## Table of maximum atomic spin moment and maximum gap near the Fermi level for point defects in crystals that contain oxygen

The table below lists the maximum atomic spin moment and maximum gap near the Fermi level of 6 point defects in crystals that contain oxygen. All values were calculated with HSE06@PBE in GPAW. Structural relaxation was done beforehand with PBE.

```
crystal    crystal structure                        defect  max. spin moment of an atom (μB)  max. gap near the Fermi level (eV)
Al3BiO6                   R3    Sn-doped, cell of 40 atoms                              0.26                                1.71
Ba2LaTaO6                R-3                       8.33% N                              0.26                                1.95
SiO2                      C2    Sb-doped, cell of 24 atoms                              0.21                                3.39
HfO2                    Pbca  Hf vacancy, cell of 23 atoms                              0.40                                3.60
YTaO4                   P2/c     F-doped, cell of 24 atoms                              0.53                                4.77
MgCO3                   R-3c                       12.5% B                              0.16                                5.80
```

In this table there is no clear relation between the maximum gap near the Fermi level and the maximum atomic spin moment. The maximum gap near the Fermi level ranges from 1.71 eV for Sn-doped Al3BiO6 to 5.80 eV for MgCO3 with 12.5% B.